For 6 crystals of space group I4_1/a, the elastic constant C12, elastic constant C13 and minimum optical phonon frequency were calculated with PET-OMat-S in UPET, and the results are collected below.

| crystal | C12 (GPa) | C13 (GPa) | min. optical phonon at Γ (cm⁻¹) |
|---|---|---|---|
| KCoO4 | 12.3 | 13.41 | 12.77 |
| MnZnF4 | 79.3 | 43.95 | 28.40 |
| WAsO4 | 104.8 | 100.26 | 31.77 |
| In4Ni | 29.1 | 28.26 | 36.58 |
| ZnCdF4 | 65.8 | 48.65 | 62.85 |
| CdNi2O4 | 81.8 | 114.84 | 110.46 |

The elastic constant C13 and the minimum optical phonon frequency largely go together: a higher elastic constant C13 usually comes with a higher minimum optical phonon frequency. MnZnF4 and In4Ni provide a counterexample. The elastic constant C13 of MnZnF4 is higher (43.95 GPa against 28.26 GPa), but the minimum optical phonon frequency of MnZnF4 is lower (28.40 cm⁻¹ against 36.58 cm⁻¹). Among these crystals, KCoO4 has the lowest minimum optical phonon frequency, 12.77 cm⁻¹, and CdNi2O4 the highest, 110.46 cm⁻¹.